Shear modulus, density and mean nearest-neighbour distance for a set of crystals that contain zirconium

This table summarizes calculated values of shear modulus, density and mean nearest-neighbour distance for 7 crystals that contain zirconium. Each value comes from r2SCAN+rVV10, as implemented in VASP.

```json
[
  {"crystal": "ZrHfSn2Se4S4 (C2/m)", "shear modulus (GPa)": 19, "density (g/cm³)": 5.370, "mean nearest-neighbour distance (Å)": 2.61},
  {"crystal": "ZrSe2 (CdI2 type)", "shear modulus (GPa)": 23, "density (g/cm³)": 5.371, "mean nearest-neighbour distance (Å)": 2.69},
  {"crystal": "ZrHg3 (Cu3Au type)", "shear modulus (GPa)": 29, "density (g/cm³)": 13.531, "mean nearest-neighbour distance (Å)": 3.11},
  {"crystal": "Ba2ZrPbO6 (I4/m)", "shear modulus (GPa)": 71, "density (g/cm³)": 7.348, "mean nearest-neighbour distance (Å)": 2.24},
  {"crystal": "Zr3SnO8 (R-3)", "shear modulus (GPa)": 103, "density (g/cm³)": 6.250, "mean nearest-neighbour distance (Å)": 2.08},
  {"crystal": "ZrSnO4 (P2_1/c)", "shear modulus (GPa)": 107, "density (g/cm³)": 6.663, "mean nearest-neighbour distance (Å)": 2.07},
  {"crystal": "ZrSn3O8 (R-3)", "shear modulus (GPa)": 116, "density (g/cm³)": 7.094, "mean nearest-neighbour distance (Å)": 2.07}
]
```

At one end of the range stands ZrSn3O8, with a shear modulus of 116 GPa, and at the other ZrHfSn2Se4S4, with 19 GPa. On the whole, the shear modulus is lower where the mean nearest-neighbour distance is larger, although the trend is not strict. An example of an exception is provided by ZrHg3 and ZrHfSn2Se4S4. The mean nearest-neighbour distance is larger for ZrHg3 (3.11 Å) than for ZrHfSn2Se4S4 (2.61 Å), but the shear modulus is higher for ZrHg3, at 29 GPa against 19 GPa. The mean shear modulus is 99 GPa among the 4 crystals that contain oxygen and 24 GPa among the remaining ones.